**Films with (010) faces that contain oxygen and their calculated surface energy and band gap**

All surface energy and band gap values for the 6 films with (010) faces that contain oxygen below were calculated in SIESTA at the WC level.

| crystal | crystal structure | film | surface energy (J/m²) | band gap (eV) |
|---|---|---|---|---|
| PbCO3(010) | Pnma | 10.3 Å | 0.5 | 3.2 |
| Cd2Ag3BiO6(010) | C2/m | 10.1 Å | 0.6 | 0.0 |
| YScO3(010) | P2_1/m | 7.5 Å | 1.3 | 3.6 |
| SnSiO4(010) | Cmmm | 9.7 Å | 1.4 | 1.0 |
| HfWO4(010) | Pmmm | 3.4 Å | 1.4 | 0.0 |
| CaO2(010) | C2/c | 8.9 Å | 1.5 | 2.4 |

The values give no clear sign that the band gap depends on the surface energy here.